We calculated the ionisation energy, electron affinity and band gap for 16 films with (100) faces and collected the results in the table below. The method was HSE06@PBE, and the program was GPAW 26.7.0. All structures had been relaxed with PBEsol before we ran the calculations described here.

```
crystal          crystal structure                     film  ionisation energy (eV)  electron affinity (eV)  band gap (eV)
SiO2(100)                   Pna2_1                    5.1 Å                    9.76                    2.26           7.50
Si2CN4(100)                   Aea2                   13.8 Å                    7.47                    2.31           5.16
MgSiO3(100)                      –  10 Å, Si at the surface                    7.89                    2.88           5.02
RbGeCl3(100)                P2_1/m                    5.5 Å                    7.01                    2.10           4.91
SnSiO4(100)                    I-4                    7.9 Å                    9.76                    4.92           4.84
MgZnO2(100)                 Pmn2_1                    4.9 Å                    7.13                    3.15           3.98
Zn5Te2Se3(100)                Imm2                    4.1 Å                    6.22                    2.90           3.32
RbNaLi2O2(100)              Pmn2_1                    6.9 Å                    4.16                    1.35           2.81
Zn3Te2Se(100)                 Imm2                    8.4 Å                    5.88                    3.12           2.76
Al3In2AsP4(100)               Imm2                    4.0 Å                    6.18                    3.44           2.74
Ga5As3P2(100)                 Imm2                    3.9 Å                    5.77                    3.44           2.33
NaLiGa2Te4(100)                I-4                   13.5 Å                    5.79                    3.52           2.27
GaInS2(100)                 Pmn2_1                    9.4 Å                    6.25                    4.25           2.00
AlGaS3(100)                   C2/m                    7.6 Å                    6.89                    5.09           1.80
Ga3As2P(100)                  Imm2                    7.9 Å                    5.45                    3.75           1.71
NaZnAs(100)                 P4/nmm                   10.3 Å                    4.10                    3.28           0.82
```

- The electron affinity was largest for AlGaS3(100) at 5.09 eV and smallest for RbNaLi2O2(100) at 1.35 eV.
- The band gap and the electron affinity tended to move in opposite directions. Crystals whose band gap was larger mostly had an electron affinity that was smaller.
- The trend breaks for SnSiO4(100) and NaZnAs(100). Although the band gap of SnSiO4(100) is larger (4.84 eV, compared with 0.82 eV for NaZnAs(100)), the electron affinity of SnSiO4(100) is larger (4.92 eV, compared with 3.28 eV).
- It was also useful to average by group. For the 5 crystals that contain gallium, the mean electron affinity came to 4.01 eV, compared with 2.88 eV for the remaining crystals.